The elastic constant C11, minimum optical phonon frequency, elastic constant C12 and elastic constant C13 of crystals of three elements from calculation

The calculations used PET-MAD-S 1.6+D3(BJ) as implemented in UPET. They were carried out for 10 crystals of three elements. The table gives the resulting elastic constant C11, minimum optical phonon frequency, elastic constant C12 and elastic constant C13.

```
crystal,structure,C11 (GPa),min. optical phonon at Γ (cm⁻¹),C12 (GPa),C13 (GPa)
Li5Br2Cl3,R-3m,65.58,50.58,19,18.17
In2TeSe,R3m,61.85,35.10,20,12.55
BiSbSe3,R3m,75.52,45.62,22,23.23
Sn2AsP,R3m,74.72,38.80,24,3.11
Zn3Te2S,I-4m2,101.81,56.48,25,44.42
In4SeS3,P3m1,76.80,21.32,29,13.84
Ga5SbAs4,R3m,118.79,40.63,36,29.47
Al5Sb2P3,R3m,119.49,43.00,43,36.62
Ga6As5P,P3m1,130.96,39.21,45,27.65
Al5AsP4,R3m,150.76,63.99,49,38.74
```

Sorted by elastic constant C13, the table starts with Sn2AsP at 3.11 GPa. It ends with Zn3Te2S at 44.42 GPa. Crystals with a higher elastic constant C11 mostly have a higher elastic constant C13 as well. Ga6As5P does not fit this pattern when set beside Zn3Te2S. Its elastic constant C11 is higher, 130.96 GPa against 101.81 GPa. Its elastic constant C13 is lower, 27.65 GPa against 44.42 GPa.